**Table of outward shift of the neighbours, defect formation energy and maximum shift of a host atom for point defects in crystals that contain palladium**

The table lists the outward shift of the neighbours, defect formation energy and maximum shift of a host atom of 11 point defects in crystals that contain palladium, calculated with SevenNet-l3i5 in SevenNet 0.13.0.

\begin{tabular}{lrrrrr}
\hline
crystal & crystal structure & defect & mean outward shift of neighbours (Å) & defect formation energy (eV) & max. shift of a host atom (Å) \\
\hline
Zn2Cd4PdPt & Pmm2 & Cd vacancy (site 1 of 4), cell of 31 atoms & -0.11 & 0.669 & 0.327 \\
FePd & P4/mmm & Pd-on-Fe antisite, +1.2\% biaxial strain in the (001) plane, cell of 32 atoms & 0.01 & 0.481 & 0.108 \\
PdTe2 & CdI2 type & Te-on-Pd antisite, cell of 27 atoms & 0.26 & 1.990 & 0.259 \\
AuPd & R-3m & Pd vacancy, +1\% biaxial strain in the (0001) plane, cell of 31 atoms & -0.03 & 0.977 & 0.048 \\
NiPd & WC type & Ni vacancy, cell of 35 atoms & 0.00 & 0.879 & 0.088 \\
CoNiPdSi6 & P3m1 & Pd-on-Co antisite, cell of 36 atoms & 0.14 & 1.289 & 0.233 \\
PdTe & NiAs type & Pd vacancy, cell of 31 atoms & -0.02 & -0.466 & 0.139 \\
K2PdC2 & P-3m1 & Pd vacancy, cell of 29 atoms & 0.03 & 1.682 & 0.171 \\
HgPd & P4/mmm & Hg vacancy, cell of 31 atoms & -0.05 & 0.313 & 0.189 \\
Li3Al2Pd3 & Pmm2 & Li-on-Al antisite (site 2 of 2), cell of 32 atoms & 0.02 & 0.443 & 0.183 \\
PdPt3Si2Ge2 & Pm & Ge-on-Pd antisite, cell of 32 atoms & 0.04 & 1.664 & 0.214 \\
\hline
\end{tabular}

In most cases, where the defect formation energy is higher, the outward shift of the neighbours is larger too. The Pd vacancy in AuPd and the Li-on-Al antisite in Li3Al2Pd3 go against this tendency: the Pd vacancy in AuPd has the higher defect formation energy of the two (0.977 eV against 0.443 eV), yet its outward shift of the neighbours, -0.03 Å, is smaller than that of the Li-on-Al antisite in Li3Al2Pd3, 0.02 Å.

Energies of the neutral defects are referred to the pure elements, with which the atoms are exchanged.